Point defects in crystals that contain calcium: outward shift of the neighbours, maximum shift of a host atom and gap between filled and empty levels

Listed here are 13 point defects in crystals that contain calcium together with their outward shift of the neighbours, maximum shift of a host atom and gap between filled and empty levels. The calculations used PBEsol as implemented in GPAW.

\begin{tabular}{lrrrrr}
\hline
crystal & crystal structure & defect & mean outward shift of neighbours (Å) & max. shift of a host atom (Å) & gap between filled and empty levels (eV) \\
\hline
CaS & rock salt & S vacancy, cell of 31 atoms & -0.01 & 0.01 & 0.1 \\
CaF2 & fluorite & F vacancy, cell of 23 atoms & 0.02 & 0.02 & 0.7 \\
CaSe & rock salt & Ca vacancy, cell of 31 atoms & 0.05 & 0.05 & 0.0 \\
CaGe2 & R-3m & Ca vacancy, cell of 23 atoms & -0.04 & 0.06 & 0.0 \\
Ca3AsCl3 & Pm-3m & Cl-on-As antisite, cell of 28 atoms & 0.08 & 0.08 & 0.0 \\
CsCaH3 & cubic perovskite & Ca vacancy, cell of 39 atoms & 0.07 & 0.10 & 0.0 \\
CsCaI2Br & Pmmm & I-on-Br antisite, cell of 30 atoms & 0.11 & 0.11 & 3.5 \\
CaZn2P2 & P-3m1 & Zn vacancy, cell of 29 atoms & 0.00 & 0.12 & 0.0 \\
Ca2AuAs & Immm & Au-on-Ca antisite, −3\% biaxial strain in the (110) plane, cell of 32 atoms & -0.07 & 0.18 & 0.0 \\
CaSeO4 & I4\_1/a & O vacancy, cell of 23 atoms & -0.11 & 0.21 & 2.9 \\
Na3CaLuSe4 & P-43m & Na-on-Lu antisite, cell of 36 atoms & 0.43 & 0.43 & 0.0 \\
CaMg3H8 & Immm & Mg vacancy (site 2 of 2), cell of 23 atoms & -0.15 & 0.82 & 1.7 \\
CaH2 & Pnma & Ca vacancy, cell of 23 atoms & 0.40 & 2.80 & 2.2 \\
\hline
\end{tabular}

Across these crystals, knowing the outward shift of the neighbours says little about the gap between filled and empty levels. At the top of the range in outward shift of the neighbours stands the Na-on-Lu antisite in Na3CaLuSe4 with 0.43 Å. At the bottom stands the Mg vacancy in CaMg3H8 with -0.15 Å.